Calculated transverse speed of sound and maximum zone-centre phonon frequency without LO shift of crystals of space group R-3m

Calculations with PET-MAD-S 1.6 in UPET provide the transverse speed of sound and maximum zone-centre phonon frequency without LO shift of the 12 crystals of space group R-3m shown in the table below.

```
crystal   transverse speed of sound (km/s)  max. phonon at Γ, no LO shift (cm⁻¹)
Ge5SnN8                               4.79                                   822
Al2In5N7                              3.82                                   642
Hf5CN4                                3.25                                   591
ZrNb3N4                               3.31                                   498
RbLuF4                                2.20                                   468
RbClF2                                1.90                                   464
LuYSe2F2                              2.37                                   438
BaCdF4                                1.52                                   342
Mg3ZnSe4                              2.81                                   336
SrPbF4                                2.21                                   302
MgSn2P2                               2.48                                   288
NaAgCl2                               1.73                                   185
```

The maximum zone-centre phonon frequency without LO shift is highest for Ge5SnN8, at 822 cm⁻¹, and lowest for NaAgCl2, at 185 cm⁻¹. In general, the transverse speed of sound increases with the maximum zone-centre phonon frequency without LO shift, although the correspondence is not strict.

RbLuF4 departs from this tendency. Its maximum zone-centre phonon frequency without LO shift is higher than that of Mg3ZnSe4 (468 cm⁻¹ against 336 cm⁻¹), yet its transverse speed of sound is lower (2.20 km/s against 2.81 km/s). The mean maximum zone-centre phonon frequency without LO shift is 638 cm⁻¹ among the 4 crystals that contain nitrogen and 353 cm⁻¹ among those that do not.